# Calculated density of states near the Fermi level and lattice parameter a of crystals of the Cu3Au type

The table lists the density of states near the Fermi level and lattice parameter a of 20 crystals of the Cu3Au type. We calculate all values with revTPSS in VASP.

```
crystal,DOS within 0.2 eV of the Fermi level (states/eV per atom),a (Å)
FeNi3,0.69,3.4882
Fe3Si,0.63,3.5336
Ni3Pt,1.43,3.5995
Fe3As,0.72,3.6488
Cu3Pt,0.46,3.6681
Fe3Sn,0.69,3.7630
GaRu3,1.46,3.7955
Al3Rh,0.31,3.8468
MnPt3,0.75,3.8769
GaPt3,0.63,3.8885
TiAl3,0.58,3.9501
Ti3Ga,0.93,3.9670
LiAl3,0.32,3.9980
Ti3Al,0.97,4.0065
MnAg3,0.51,4.0364
ScAl3,0.32,4.0759
ZrAl3,0.44,4.0771
Ti3In,1.01,4.1106
InAg3,0.29,4.1375
Zr3Ga,0.70,4.3103
```

The density of states near the Fermi level and the lattice parameter a show no clear relation in this table. FeNi3 and Zr3Ga have nearly the same density of states near the Fermi level (0.69 states/eV per atom and 0.70 states/eV per atom) but clearly different lattice parameter a (3.4882 Å and 4.3103 Å). We split the table into the 4 crystals that contain gallium and the others. Their mean density of states near the Fermi level is 0.93 states/eV per atom and 0.63 states/eV per atom, respectively. In the series Ti3Al 0.97 states/eV per atom, Ti3Ga 0.93 states/eV per atom, Ti3In 1.01 states/eV per atom, one element moves down its group of the periodic table, and the density of states near the Fermi level changes direction along the way.